## Band gaps of crystals that contain sulfur

Below are the band gaps of 15 crystals that contain sulfur. The calculations used PBEsol as implemented in Quantum ESPRESSO 7.5. Mean atomic masses need no calculation of the kind above. They are read off the chemical formula.

```
crystal,structure,mean atomic mass (u),band gap (eV)
Hg4TeS3,Cm,128.27,0.0
ZnPbTeS,R3m,108.06,0.5
K4Au6S5,P31m,99.90,2.0
Pd2TeSeS2,Pc,80.59,0.0
ZnCd3S4,P3m1,66.36,1.1
Na4AuBiS4,C2/m,62.61,0.0
MgCdSeS,Pmm2,61.94,1.6
La2HS2F,P-6m2,60.32,1.8
SrSnSO2,P4/mmm,54.08,0.0
Zn4CdS5,I-4m2,53.42,1.7
KNbS2,P6_3/mmc,49.03,0.8
Mg2ZnCdS4,P4mm,44.33,0.6
Co5CuS8,F-43m,43.91,0.0
Cu2SeSO8,Amm2,30.51,0.0
CaSO4,F-43m,22.69,5.2
```

The band gap does not follow the mean atomic mass in any clear way here.